### Point defects in crystals that contain indium compared by maximum gap near the Fermi level and defect formation energy

For 11 point defects in crystals that contain indium, the maximum gap near the Fermi level and defect formation energy were calculated with LDA, using CP2K, and the results are collected in the following table.

```json
[
  {"crystal": "AlIn2SbP2", "crystal structure": "Imm2", "defect": "In-on-Al antisite, cell of 30 atoms", "max. gap near the Fermi level (eV)": 0.304, "defect formation energy (eV)": 0.470},
  {"crystal": "GaInAsP", "crystal structure": "R3m", "defect": "Ga interstitial, +1.5% biaxial strain in the (0001) plane, cell of 29 atoms", "max. gap near the Fermi level (eV)": 0.309, "defect formation energy (eV)": 2.169},
  {"crystal": "GaInSe2", "crystal structure": "P-6m2", "defect": "F interstitial, cell of 33 atoms", "max. gap near the Fermi level (eV)": 0.314, "defect formation energy (eV)": -2.634},
  {"crystal": "Ga3InSe4", "crystal structure": "P3m1", "defect": "Se interstitial, cell of 33 atoms", "max. gap near the Fermi level (eV)": 0.344, "defect formation energy (eV)": 0.568},
  {"crystal": "InSe", "crystal structure": "R3m", "defect": "Se vacancy (site 2 of 2), cell of 27 atoms", "max. gap near the Fermi level (eV)": 0.549, "defect formation energy (eV)": 2.270},
  {"crystal": "Al2GaInSb4", "crystal structure": "I-42m", "defect": "In-on-Al antisite, cell of 32 atoms", "max. gap near the Fermi level (eV)": 0.581, "defect formation energy (eV)": 0.237},
  {"crystal": "Al3In3As5P", "crystal structure": "P3m1", "defect": "As-on-In antisite (site 3 of 3), cell of 36 atoms", "max. gap near the Fermi level (eV)": 0.636, "defect formation energy (eV)": 1.466},
  {"crystal": "Ga2InAsP2", "crystal structure": "Cm", "defect": "In vacancy, cell of 35 atoms", "max. gap near the Fermi level (eV)": 0.757, "defect formation energy (eV)": 3.883},
  {"crystal": "MgIn2S4", "crystal structure": "spinel", "defect": "In-on-Mg antisite, cell of 28 atoms", "max. gap near the Fermi level (eV)": 1.226, "defect formation energy (eV)": 2.106},
  {"crystal": "Al2GaInS6", "crystal structure": "R3", "defect": "Al vacancy (site 2 of 2), cell of 29 atoms", "max. gap near the Fermi level (eV)": 1.307, "defect formation energy (eV)": 5.902},
  {"crystal": "Al2GaInO6", "crystal structure": "Cm", "defect": "O vacancy (next to 3 Al and 1 Ga), cell of 29 atoms", "max. gap near the Fermi level (eV)": 1.928, "defect formation energy (eV)": 5.596}
]
```

Within this set, the largest maximum gap near the Fermi level belongs to the O vacancy in Al2GaInO6 (1.928 eV), while the smallest maximum gap near the Fermi level is found for the In-on-Al antisite in AlIn2SbP2 (0.304 eV). The maximum gap near the Fermi level and the defect formation energy rise together in most cases, though not in every pair of crystals. The In-on-Al antisite in Al2GaInSb4 departs from this tendency. Its maximum gap near the Fermi level is larger than that of the Ga interstitial in GaInAsP (0.581 eV against 0.309 eV), yet its defect formation energy is lower (0.237 eV against 2.169 eV). Another such case is that of the F interstitial in GaInSe2 and the In-on-Al antisite in AlIn2SbP2. The maximum gap near the Fermi level of the F interstitial in GaInSe2, 0.314 eV, is larger than that of the In-on-Al antisite in AlIn2SbP2, 0.304 eV, whereas the defect formation energy of the F interstitial in GaInSe2 (-2.634 eV) is lower than that of the In-on-Al antisite in AlIn2SbP2 (0.470 eV). The energies quoted refer to neutral defects and to exchange of atoms with the pure elements.